# Films that contain oxygen and their ionisation energy and electron affinity

In this section we compare 6 films that contain oxygen. With vdW-DF-C09 in SIESTA 5.4.2, we calculate their ionisation energy and electron affinity, which the table lists. The crystal structures come from an earlier relaxation with HSE06.

| crystal | crystal structure | film | ionisation energy (eV) | electron affinity (eV) |
|---|---|---|---|---|
| Ba4P2O(110) | Cmce | 16.2 Å | 1.8 | 0.5 |
| Ca2PtO4(100) | Pbam | 5.7 Å | 3.7 | 3.3 |
| La2MgHfO6(11-20) | R-3 | 11.4 Å | 5.7 | 1.8 |
| CaWO4(101) | I4_1/a | 14.2 Å | 6.0 | 1.7 |
| ZnGeO3(100) | Pnma | 10.1 Å | 6.5 | 4.8 |
| TiO2(110) | Pbcn | 3.5 Å | 7.5 | 4.3 |

At 7.5 eV, the ionisation energy of TiO2(110) is the highest ionisation energy in the table. The lowest ionisation energy belongs to Ba4P2O(110), with 1.8 eV. Most crystals follow one pattern here: the higher the ionisation energy, the larger the electron affinity. CaWO4(101) does not follow this trend. Its ionisation energy is higher than that of Ca2PtO4(100) (6.0 eV against 3.7 eV), but its electron affinity is smaller (1.7 eV against 3.3 eV).